Below are the formation energy and Fermi velocity of 11 crystals of two elements. All values were calculated with PBEsol in Quantum ESPRESSO.

```
crystal     structure  formation energy (eV/atom)  mean Fermi velocity (×10⁵ m/s)
YGa              Cmcm                     -0.6984                           2.982
ScPt3      Cu3Au type                     -1.0650                           4.001
ZrCd3      Cu3Au type                     -0.1407                           4.014
HfAu        CsCl type                     -0.4589                           4.018
PbTe          WC type                     -0.2514                           5.178
NbRh3      Cu3Au type                     -0.5545                           5.344
Al2Co    antifluorite                     -0.2590                           5.688
CuAu3            Pmm2                      0.0129                          10.621
In2Pt    antifluorite                     -0.4852                          11.439
NaPb        CsCl type                     -0.1189                          11.853
SiGe            I-4m2                      0.2281                          13.201
```

Among these crystals, the formation energy is highest for SiGe (0.2281 eV/atom) and lowest for ScPt3 (-1.0650 eV/atom). As a tendency, the formation energy increases with the Fermi velocity, so crystals with a higher Fermi velocity mostly show a higher formation energy. Compared with ZrCd3, In2Pt has a higher Fermi velocity (11.439 ×10⁵ m/s against 4.014 ×10⁵ m/s) but a lower formation energy (-0.4852 eV/atom against -0.1407 eV/atom), which runs against the trend. A similar Fermi velocity does not mean a similar formation energy here: ScPt3 and ZrCd3 have 4.001 ×10⁵ m/s and 4.014 ×10⁵ m/s, but -1.0650 eV/atom and -0.1407 eV/atom.